**Elastic constant C33, basal-plane thermal expansion coefficient at 300 K and heat capacity at 300 K of crystals of three elements**

The elastic constant C33, basal-plane thermal expansion coefficient at 300 K and heat capacity at 300 K shown here for 8 crystals of three elements were obtained by calculation, with PBEsol as the method and VASP as the program.

\begin{tabular}{lrrr}
\hline
crystal & C33 (GPa) & basal-plane thermal expansion coefficient at 300 K (×10⁻⁶/K) & isobaric heat capacity at 300 K (J/(K·mol of atoms)) \\
\hline
GaAlN2 (R-3m) & 588.43 & 8.8 & 18.43 \\
TaNbC2 (R-3m) & 573.89 & 5.4 & 18.73 \\
VWSi4 (P4/mmm) & 492.87 & 6.9 & 21.57 \\
Sc2AlN3 (P-3m1) & 482.76 & 7.7 & 18.48 \\
Zr2CN (R-3m) & 460.97 & 5.8 & 19.54 \\
Ga2BP3 (P3m1) & 239.67 & 5.7 & 20.36 \\
Cd3SnS4 (P4/mmm) & 145.60 & 20.6 & 24.87 \\
Al2InAs3 (P3m1) & 128.13 & 3.8 & 22.76 \\
\hline
\end{tabular}

Of all the crystals listed, GaAlN2 has the highest elastic constant C33 (588.43 GPa) and Al2InAs3 the lowest (128.13 GPa). If we compare the heat capacity at 300 K with the elastic constant C33, the one generally rises as the other falls, though not in every case. The tendency does not always hold. For VWSi4 the heat capacity at 300 K is 21.57 J/(K·mol of atoms), for Zr2CN it is 19.54 J/(K·mol of atoms). The elastic constant C33 of VWSi4 is 492.87 GPa, which is higher than the 460.97 GPa of Zr2CN.